## Crystals of three elements: maximum atomic spin moment, density of states near the Fermi level and degree of spin polarisation near the Fermi level

Here are 12 crystals of three elements, each with its maximum atomic spin moment, density of states near the Fermi level and degree of spin polarisation near the Fermi level. The numbers come from calculations with PBE, run in FLEUR MaX-R8.1. The crystal structures were relaxed beforehand with PBEsol.

```
crystal                    max. spin moment of an atom (μB)  DOS within 0.2 eV of the Fermi level (states/eV per atom)  degree of spin polarisation (%)
ZrMnGa2 (Cmmm)                                        2.716                                                       0.60                             2.92
Co5Ni2Pt3 (P4/mmm)                                    1.844                                                       1.28                            71.44
MnGa2Ir (P4/mmm)                                      2.399                                                       0.37                            11.23
ErRh3C (Pm-3m)                                        2.639                                                       3.87                            91.15
MnNiPt (P3m1)                                         3.261                                                       1.13                            11.89
SrFeO3 (cubic perovskite)                             2.734                                                       0.23                            29.37
CoRhIr2 (C2/m)                                        1.563                                                       1.12                             9.47
CoCu2Ag (P-6m2)                                       1.701                                                       0.66                            48.66
VRuGe2 (Heusler)                                      1.980                                                       0.44                             2.15
Co5Ni4Pt (P3m1)                                       1.819                                                       1.02                            67.96
CoNi2Pd (P-6m2)                                       1.835                                                       1.22                            70.44
Fe2CoNi (Cmmm)                                        2.529                                                       0.96                            36.39
```

In most cases, the crystals with the higher density of states near the Fermi level also show the higher degree of spin polarisation near the Fermi level. ZrMnGa2 and SrFeO3 go against this tendency. ZrMnGa2 has the higher density of states near the Fermi level, 0.60 states/eV per atom against 0.23 states/eV per atom. Yet its degree of spin polarisation near the Fermi level is lower, 2.92 % against 29.37 %. The density of states near the Fermi level spans a range from 0.23 states/eV per atom for SrFeO3 to 3.87 states/eV per atom for ErRh3C.